Results for crystals that contain indium: formation energies

Calculations with PBE in GPAW yield the formation energies of the 12 crystals that contain indium in the table. The mean atomic mass is not a result of the calculations but follows from the formula.

```
crystal	structure	mean atomic mass (u)	formation energy (eV/atom)
Ga2InSb2As	I-4m2	95.5	-0.17
Ga2InSbAs2	P3m1	87.6	-0.19
Zr3Ta3In4	Amm2	127.6	0.12
GaInBi2	P3m1	150.6	0.02
AlIn3Sb4	Amm2	107.3	-0.13
GaInSe2	P2/m	85.6	-0.41
Li3In	Fm-3m	33.9	-0.26
In4Sb3P	P-43m	106.9	-0.13
SrLaInO4	I4mm	57.9	-2.46
Ca2InAgO4	P4/mmm	45.9	-1.66
AlGaIn2SeS5	P1	56.6	-0.63
Sc2AlIn3N6	P1	45.4	-0.69
```

A higher mean atomic mass mostly goes with a higher formation energy. The tendency does not hold for SrLaInO4 and Li3In: the mean atomic mass of SrLaInO4 is higher (57.9 u against 33.9 u), but its formation energy, -2.46 eV/atom, is lower than that of Li3In, -0.26 eV/atom.